## Crystals of space group P4/mmm: longitudinal speed of sound, minimum optical phonon frequency and elastic constant C13

Here we list longitudinal speed of sound, minimum optical phonon frequency and elastic constant C13 for 6 crystals of space group P4/mmm. The calculations used PET-MAD-S 1.6 and were run in UPET.

| crystal | longitudinal speed of sound (km/s) | min. optical phonon at Γ (cm⁻¹) | C13 (GPa) |
|---|---|---|---|
| GeSnTeS | 4.1 | -172.50 | 9 |
| CdSnTeS | 3.8 | -132.54 | 28 |
| YHfRu2 | 4.6 | 82.87 | 68 |
| TiVC2 | 9.2 | 233.91 | 77 |
| NbVC2 | 8.2 | 130.07 | 92 |
| TaVCN | 6.6 | -170.99 | 106 |

- Crystals with a higher longitudinal speed of sound mostly have a higher elastic constant C13 as well. There are exceptions.
- One exception is TiVC2. It has a higher longitudinal speed of sound than TaVCN (9.2 km/s against 6.6 km/s), but its elastic constant C13 is lower (77 GPa against 106 GPa).
- 3 crystals in the table contain vanadium. Their mean elastic constant C13 is 92 GPa, against 35 GPa for the rest.
- TaVCN has the highest elastic constant C13 in the table, 106 GPa. GeSnTeS has the lowest elastic constant C13, 9 GPa.

A negative phonon frequency in this table is an imaginary frequency. It shows that the structure, as given, is not stable.